**Computed outward shift of the neighbours, maximum gap near the Fermi level and maximum shift of a host atom for hafnium vacancies in crystals that contain sulfur**

Using VASP 6.6.1 and PBE+D3(BJ), we obtained the outward shift of the neighbours, maximum gap near the Fermi level and maximum shift of a host atom of 9 hafnium vacancies in crystals that contain sulfur, listed in the table that follows.

| crystal | crystal structure | defect | mean outward shift of neighbours (Å) | max. gap near the Fermi level (eV) | max. shift of a host atom (Å) |
|---|---|---|---|---|---|
| Hf2TiS6 | C2/m | Hf vacancy, cell of 26 atoms | 0.023 | 0.488 | 0.8 |
| HfS2 | CdI2 type | Hf vacancy, +1.5% biaxial strain in the (0001) plane, cell of 26 atoms | −0.022 | 1.167 | 0.8 |
| Zr2Hf3S10 | P-3m1 | Hf vacancy (site 2 of 2), cell of 44 atoms | −0.255 | 0.628 | 0.9 |
| HfSnSe2S2 | P3m1 | Hf vacancy, −3.6% biaxial strain in the (0001) plane, cell of 23 atoms | 0.147 | 0.492 | 1.0 |
| ZrHf2Se3S3 | P3m1 | Hf vacancy (site 1 of 2), cell of 35 atoms | 0.183 | 0.436 | 1.1 |
| ZrHfSeS3 | P3m1 | Hf vacancy, cell of 23 atoms | 0.164 | 0.796 | 1.1 |
| HfSeS | P3m1 | Hf vacancy (next to 6 S), cell of 35 atoms | 0.283 | 0.250 | 1.2 |
| Hf2SeS3 | P3m1 | Hf vacancy (next to 6 S), cell of 23 atoms | 0.260 | 0.624 | 1.3 |
| ZrHfS4 | P-3m1 | Hf vacancy, +1.5% biaxial strain in the (0001) plane, cell of 23 atoms | −0.273 | 0.849 | 1.7 |

The maximum gap near the Fermi level and the outward shift of the neighbours largely run against each other here: a larger maximum gap near the Fermi level usually comes with a smaller outward shift of the neighbours. The Hf vacancy in ZrHfSeS3 and the Hf vacancy in Hf2TiS6 run against this pattern. The Hf vacancy in ZrHfSeS3 has the larger maximum gap near the Fermi level (0.796 eV vs. 0.488 eV), and still its outward shift of the neighbours, 0.164 Å, is larger than the 0.023 Å found for the Hf vacancy in Hf2TiS6. Averaged over the 5 crystals that contain selenium, the maximum gap near the Fermi level is 0.520 eV. For the remaining crystals it is 0.783 eV. For the Hf vacancy in Zr2Hf3S10 and the Hf vacancy in Hf2SeS3 the maximum gap near the Fermi level is nearly the same, 0.628 eV and 0.624 eV, whereas the outward shift of the neighbours differs clearly: −0.255 Å for the Hf vacancy in Zr2Hf3S10 and 0.260 Å for the Hf vacancy in Hf2SeS3.